**Worked example with crystals that contain indium and their formation energy and band gap**

For this exercise we took 12 crystals that contain indium and calculated their formation energy and band gap with rev-vdW-DF2, using CP2K. The results are in the table. The mean atomic mass depended only on the formula, so it was not part of the calculated results.

```
crystal     structure  formation energy (eV/atom)  band gap (eV)  mean atomic mass (u)
InSn        NiAs type                       0.094           0.00                116.76
AlIn3Sb3N         R3m                       0.017           0.00                 93.84
AlIn2Sb3           Cm                      −0.101           0.00                103.65
AlIn4Sb4As       Imm2                      −0.114           0.00                104.82
Al5InSb6         P3m1                      −0.169           0.53                 81.69
InSbTe2Se          Cm                      −0.220           0.20                114.15
Ga2InAs3         Imm2                      −0.264           0.00                 79.84
AlGaIn2Te4       P3m1                      −0.341           0.39                104.59
ZnIn2Se4          I-4                      −0.557           0.81                 87.27
Al3In2B3N8         Pm                      −0.775           1.81                 28.44
ScInN2           P3m1                      −0.900           1.35                 46.95
ScInN2           Cmmm                      −0.957           0.92                 46.95
```

The formation energy and the band gap tended to move in opposite directions. Crystals whose formation energy was higher mostly had a band gap that was smaller. The trend did not hold for every pair. Al5InSb6 had the higher formation energy (−0.169 eV/atom against −0.264 eV/atom), yet its band gap (0.53 eV) was larger than that of Ga2InAs3 (0.00 eV). A second case that broke the pattern involved Al3In2B3N8 and ScInN2 (Cmmm). For Al3In2B3N8 we obtained a formation energy of −0.775 eV/atom and a band gap of 1.81 eV, and for ScInN2 (Cmmm) a formation energy of −0.957 eV/atom and a band gap of 0.92 eV. So Al3In2B3N8 had the higher formation energy, but its band gap was larger. It was also useful to average by group. For the 4 crystals that contain nitrogen, the mean band gap came to 1.02 eV, compared with 0.24 eV for the remaining crystals.